**Computed values of density of states near the Fermi level and work function for films that contain cobalt**

Listed here are 13 films that contain cobalt together with their density of states near the Fermi level and work function, each calculated with r2SCAN in GPAW 26.7.0. Prior to these calculations, all structures had been relaxed using PBE.

```
crystal          crystal structure                     film  DOS within 0.2 eV of the Fermi level (states/eV per atom)  work function (eV)
CoSbS(100)                  Pmn2_1                    9.1 Å                                                      0.549                 4.9
Ga2Co(001)                  P4/mmm                   22.8 Å                                                      0.437                 4.3
AlCo(110)                CsCl type                   18.1 Å                                                      0.430                 4.9
CoWP(010)                     Pnma                    7.5 Å                                                      0.859                 4.8
TiCoSi(100)                   Pnma                    9.2 Å                                                      0.699                 4.9
CoAuSi2(100)                Pmn2_1                    7.0 Å                                                      0.533                 4.9
CoCuSi2(010)                     –  12 Å, Cu at the surface                                                      0.467                 4.0
Co2MoB4(001)                  Immm                   12.4 Å                                                      0.362                 5.0
Co2CuAuSi4(010)                  –  12 Å, Au at the surface                                                      0.482                 4.2
GaCo(110)                        –  12 Å, Ga at the surface                                                      0.534                 4.9
CoSi2(111)                       –  12 Å, Si at the surface                                                      0.508                 5.2
Al5Co2Rh3(100)                C2/m                   18.0 Å                                                      0.371                 4.5
AlGa2Co3(110)                    –  12 Å, Al at the surface                                                      0.533                 4.9
```

The work function and the density of states near the Fermi level do not appear to be related in any clear way here. The work function ranges from 4.0 eV for CoCuSi2(010) to 5.2 eV for CoSi2(111).